### Calculated ionisation energy, band gap and electron affinity for films that contain zinc

Here we compare ionisation energy, band gap and electron affinity for 8 films that contain zinc. The values come from calculations with PBEsol+D3(BJ), run in GPAW 26.7.0. Each crystal structure was first relaxed with r2SCAN, then used in these calculations.

| crystal | crystal structure | film | ionisation energy (eV) | band gap (eV) | electron affinity (eV) |
|---|---|---|---|---|---|
| Zn3SeS2(11-20) | P3m1 | 7.7 Å | 5.936 | 2.2 | 3.7 |
| MgZnSe2(10-10) | R-3m | 7.7 Å | 5.116 | 0.5 | 4.6 |
| Mg2Zn4Te3S3(010) | Cm | 12.4 Å | 5.511 | 1.7 | 3.8 |
| MgZnO2(001) | I4_1/amd | 10.6 Å | 4.509 | 1.4 | 3.1 |
| ZnHgTeSe(11-20) | P3m1 | 12.9 Å | 5.314 | 0.7 | 4.6 |
| ZnSe(10-10) | wurtzite | 13.8 Å | 5.672 | 1.6 | 4.1 |
| Zn2TeSe(11-20) | P3m1 | 4.2 Å | 5.827 | 2.7 | 3.1 |
| ZnBeCdSe3(11-20) | P3m1 | 4.0 Å | 6.053 | 2.5 | 3.5 |

Ionisation energy spans from 4.509 eV for MgZnO2(001) to 6.053 eV for ZnBeCdSe3(11-20). So ZnBeCdSe3(11-20) has the highest ionisation energy and MgZnO2(001) the lowest ionisation energy. As a rule, a larger band gap goes with a higher ionisation energy. Some crystals may not follow it.

Not every crystal fits. Mg2Zn4Te3S3(010) has a larger band gap than ZnSe(10-10) (1.7 eV against 1.6 eV), but a lower ionisation energy (5.511 eV against 5.672 eV). The 3 crystals that contain magnesium have a mean ionisation energy of 5.045 eV. The others average 5.760 eV.